### Calculated surface energy and work function for films with (11-20) faces

Calculated surface energy and work function for 8 films with (11-20) faces. Method PW91, program SIESTA.

<table>
<tr><th>crystal</th><th>crystal structure</th><th>film</th><th>surface energy (J/m²)</th><th>work function (eV)</th></tr>
<tr><td>Cd2SeS(11-20)</td><td>R-3m</td><td>6.0 Å</td><td>0.72</td><td>4.774</td></tr>
<tr><td>IrRu(11-20)</td><td>R-3m</td><td>6.8 Å</td><td>3.11</td><td>4.295</td></tr>
<tr><td>Sb(11-20)</td><td>R-3m</td><td>8.8 Å</td><td>0.37</td><td>4.280</td></tr>
<tr><td>CoCu(11-20)</td><td>WC type</td><td>4.9 Å</td><td>2.31</td><td>4.134</td></tr>
<tr><td>SiGe2Pb3(11-20)</td><td>P3m1</td><td>6.8 Å</td><td>0.45</td><td>4.072</td></tr>
<tr><td>Ti4PdSi(11-20)</td><td>P-6m2</td><td>6.7 Å</td><td>1.97</td><td>3.748</td></tr>
<tr><td>Ti(11-20)</td><td>P6/mmm</td><td>9.0 Å</td><td>2.12</td><td>3.735</td></tr>
<tr><td>Zr2CN(11-20)</td><td>R-3m</td><td>9.8 Å</td><td>3.08</td><td>2.689</td></tr>
</table>

The table gives no clear link between surface energy and work function. The surface energy of IrRu(11-20) (3.11 J/m²) is close to that of Zr2CN(11-20) (3.08 J/m²), but their work function values are 4.295 eV and 2.689 eV. Of all entries, Cd2SeS(11-20) has the largest work function and Zr2CN(11-20) the smallest (4.774 eV and 2.689 eV).